### Table: density and volume per atom for crystals that contain hafnium

I calculated the density and volume per atom of 12 crystals that contain hafnium with SevenNet-l3i5 in SevenNet. The results are in the table.

| crystal | density (g/cm³) | volume per atom (Å³) |
|---|---|---|
| ZrHfGe2O6 (Pmm2) | 5.9 | 14.4 |
| Sr2HfSi2O8 (P4bm) | 4.7 | 14.7 |
| Hf4TaC5 (R-3m) | 12.9 | 12.3 |
| HfTiSbP (P6_3mc) | 8.1 | 19.5 |
| HfTi3O8 (P2/m) | 5.6 | 11.2 |
| ScHf3Al12 (P4mm) | 5.4 | 17.3 |
| HfWN2 (P-6) | 13.8 | 11.7 |
| HfTaF6 (Fm-3m) | 5.4 | 18.2 |
| HfTi2VO8 (Pmmm) | 5.6 | 11.1 |
| Hf2Al (I4/mcm) | 10.4 | 20.4 |
| ZrHfSi2O8 (Cm) | 5.2 | 12.0 |
| Hf2SiGe3N8 (Cm) | 7.6 | 11.2 |

The density ranges from 4.7 g/cm³ for Sr2HfSi2O8 to 13.8 g/cm³ for HfWN2. I see no clear link between the volume per atom and the density here.

For reference, the density in g/cm³ is 1.6605 times the mean atomic mass in u over the volume per atom in Å³. Averaged over the 5 crystals that contain oxygen, the density is 5.4 g/cm³, against 9.1 g/cm³ for the rest.

These results say nothing about whether every crystal here can be made, and some exist only on paper.